Summary of computed distance to the site's neighbours and change in volume per atom for point defects in crystals that contain sulfur

The table lists the distance to the site's neighbours and change in volume per atom of 7 point defects in crystals that contain sulfur, calculated with PBEsol+D3 in SIESTA 5.4.2.

| crystal | crystal structure | defect | mean distance to neighbours (Å) | change in volume (%) |
|---|---|---|---|---|
| MgHgS2 | P3m1 | 11.1% Ga | 2.3398 | -0.3 |
| Zn2Hg2SeS3 | P3m1 | Sb-doped, cell of 32 atoms | 2.5621 | 0.0 |
| SnSeS | P6_3mc | 25% Sb, +1.6% biaxial strain in the (0001) plane | 2.9064 | 0.4 |
| Hg8Se3S5 | P3m1 | 20% As | 2.5497 | 0.8 |
| ZnCd3Se2S2 | R3m | 12.5% Cl | 2.6720 | 1.8 |
| AgBS2 | I-42d | 25% Pb | 2.8369 | 2.0 |
| ZnS | zinc blende | Cl-doped, cell of 32 atoms | 2.5119 | 2.6 |

A comparison of the change in volume per atom with the distance to the site's neighbours revealed no systematic connection for these crystals. The 3 crystals that contain mercury had a mean change in volume per atom of 0.2 %, compared with 1.7 % for the remainder. With 2.6 %, Cl-doped ZnS showed the largest change in volume per atom of all entries. At the other end, the change in volume per atom of MgHgS2 with 11.1% Ga was -0.3 %.